# Maximum gap near the Fermi level and maximum atomic spin moment: point defects in crystals that contain nitrogen

Here are 13 point defects in crystals that contain nitrogen. The maximum gap near the Fermi level and maximum atomic spin moment in each row come from HSE06 calculations run in VASP 6.6.1. All structures were first relaxed with PBE. The calculations here then started from them.

```
crystal,crystal structure,defect,max. gap near the Fermi level (eV),max. spin moment of an atom (μB)
BN,wurtzite,"B vacancy, +1.5% biaxial strain in the (0001) plane, cell of 47 atoms",4.6,0.5
Si3N4,P6_3/m,"Si vacancy, cell of 27 atoms",4.1,0.8
Si3Ge3N8,C2,"Ga-doped, cell of 28 atoms",3.5,0.1
Al5GaN6,Cm,8.33% C,3.2,0.3
Sc3Al2InN6,P3m1,"Fe-doped, cell of 36 atoms",2.7,4.0
Si2GeN4,P2_1/m,"Si vacancy (site 2 of 2), cell of 27 atoms",2.7,0.7
AlN,wurtzite,"Pb-doped, −1.5% biaxial strain in the (0001) plane, cell of 36 atoms",2.4,0.2
Li16Nb2N8O,R-3,"N vacancy (site 1 of 2), cell of 26 atoms",1.7,0.4
GaAlN2,R3m,"Pb-doped, cell of 28 atoms",1.7,0.2
InN,wurtzite,25% Eu,1.1,6.0
Y3In2N5,R-3m,"Pb-doped, cell of 30 atoms",0.8,0.2
Sn3N4,Fd-3m,"Sn vacancy (4-fold site), cell of 27 atoms",0.7,0.6
Al4P3N,P-43m,"Ge-doped, cell of 32 atoms",0.6,0.3
```

The maximum atomic spin moment ranges from 0.1 μB for Ga-doped Si3Ge3N8 up to 6.0 μB for InN with 25% Eu. No clear link between the maximum atomic spin moment and the maximum gap near the Fermi level shows up in these rows. The 3 crystals that contain indium have a mean maximum atomic spin moment of 3.4 μB. The others average 0.4 μB.